Computed gap between filled and empty levels and distance to the site's neighbours of selected point defects in crystals that contain oxygen

Calculations with r2SCAN in the unnamed plane-wave code were carried out for 11 point defects in crystals that contain oxygen, and the resulting gap between filled and empty levels and distance to the site's neighbours are collected below.

```
crystal     crystal structure                      defect  gap between filled and empty levels (eV)  mean distance to neighbours (Å)
MgWO4                    P2/c   P-doped, cell of 24 atoms                                      0.94                             1.74
Ca3SnO                  Pm-3m                      25% Bi                                      0.00                             3.45
MgO                  wurtzite                     6.25% N                                      1.43                             2.05
In2Si2O7                 C2/m   H-doped, cell of 44 atoms                                      0.00                             1.50
Bi2SeO2                I4/mmm  As-doped, cell of 45 atoms                                      1.06                             1.95
MgO2                     Pa-3  Na-doped, cell of 48 atoms                                      0.00                             2.26
MgTiO3                    R-3  Li-doped, cell of 40 atoms                                      0.00                             2.16
Ta2O5                    Cmmm                      25% Bi                                      1.44                             2.07
TiZnO3                    R-3  Sn-doped, cell of 40 atoms                                      3.51                             2.07
Hf2SiGeO8               I-4m2  Ta-doped, cell of 48 atoms                                      0.26                             1.88
Hf3Ti3N4O6               Amm2                    16.7% Cl                                      0.95                             2.57
```

No clear relation between the gap between filled and empty levels and the distance to the site's neighbours is found in this table.